Each row of the table corresponds to one of 13 point defects in crystals that contain phosphorus and gives its maximum shift of a host atom, defect formation energy and outward shift of the neighbours. The values were calculated with PET-MAD-S 1.6 using UPET 0.3.1.

```
crystal,crystal structure,defect,max. shift of a host atom (Å),defect formation energy (eV),mean outward shift of neighbours (Å)
AlGaSbP,R3m,"Al vacancy, −2.25% biaxial strain in the (0001) plane, cell of 27 atoms",0.44,1.33,-0.3
Al4Bi2SbP,P3m1,"P vacancy, cell of 31 atoms",0.91,3.70,-0.3
In6As5P,P3m1,"In vacancy (site 1 of 6), cell of 35 atoms",0.30,3.99,-0.2
In4SbAs2P,R3m,"P-on-Sb antisite, cell of 32 atoms",0.22,-0.33,-0.2
Au2PbP2,Cmcm,"Au-on-Pb antisite, cell of 30 atoms",0.16,0.38,-0.1
GaAlP2,P-4m2,"Al-on-Ga antisite, cell of 32 atoms",0.00,-0.44,0.0
Al4SbAsP2,R3m,"P-on-Al antisite (next to 1 As and 3 Sb), cell of 32 atoms",0.08,1.66,0.0
GaIn4AsP4,R3m,"As-on-P antisite (site 3 of 4), cell of 30 atoms",0.06,-0.10,0.1
Al3InPN3,Cm,"N vacancy (site 2 of 3), cell of 23 atoms",1.18,3.04,0.1
Al3PN2,P3m1,"P-on-Al antisite (next to 3 N), cell of 24 atoms",0.51,5.03,0.1
WP2,Cmc2_1,"P vacancy (5-fold site), cell of 35 atoms",0.17,2.33,0.2
In3AsP2,P-3m1,"P vacancy, cell of 23 atoms",0.17,0.21,0.2
GaIn3SbP3,R3m,"Sb-on-Ga antisite, cell of 32 atoms",0.27,2.12,0.2
```

- In general, the defect formation energy follows the maximum shift of a host atom: where the maximum shift of a host atom is larger, the defect formation energy is usually higher too.
- One departure from this trend is the P-on-Sb antisite in In4SbAs2P: its maximum shift of a host atom of 0.22 Å is larger than that of the P-on-Al antisite in Al4SbAsP2 (0.08 Å), yet its defect formation energy, −0.33 eV, is lower than the 1.66 eV of the P-on-Al antisite in Al4SbAsP2.
- The defect formation energy is highest for the P-on-Al antisite in Al3PN2, with 5.03 eV, and lowest for the Al-on-Ga antisite in GaAlP2, with −0.44 eV.